**Crystals that contain oxygen and their calculated maximum atomic spin moment, band gap and volume per atom**

The table gives the maximum atomic spin moment, band gap and volume per atom calculated for 8 crystals that contain oxygen. The calculations were performed with SIESTA at the LDA+U level.

```
crystal,max. spin moment of an atom (μB),band gap (eV),volume per atom (Å³)
NiO (rock salt),1.72,1.220,8.8
MnO (R-3m),4.45,1.798,10.5
TiMn2SnO6 (R3),4.52,1.802,11.1
MnPbO4 (Cmmm),3.01,0.000,11.5
MgCo2O3 (P3m1),2.68,0.828,11.6
HfMn2SnO6 (R3),4.53,2.066,11.6
Ca3MnO4 (C2/m),4.65,2.409,12.4
VCrCl2O2 (Pmm2),2.94,0.811,15.6
```

Crystals with a larger maximum atomic spin moment tend to have a larger band gap as well. An exception is found for MnPbO4 and NiO. The maximum atomic spin moment of MnPbO4 is larger (3.01 μB against 1.72 μB), yet its band gap is smaller (0.000 eV against 1.220 eV). Among the crystals considered, Ca3MnO4 has the largest maximum atomic spin moment, at 4.65 μB, while the smallest maximum atomic spin moment, 1.72 μB, is obtained for NiO. A mean maximum atomic spin moment of 4.23 μB is obtained for the 5 crystals that contain manganese, and one of 2.45 μB for the remaining crystals.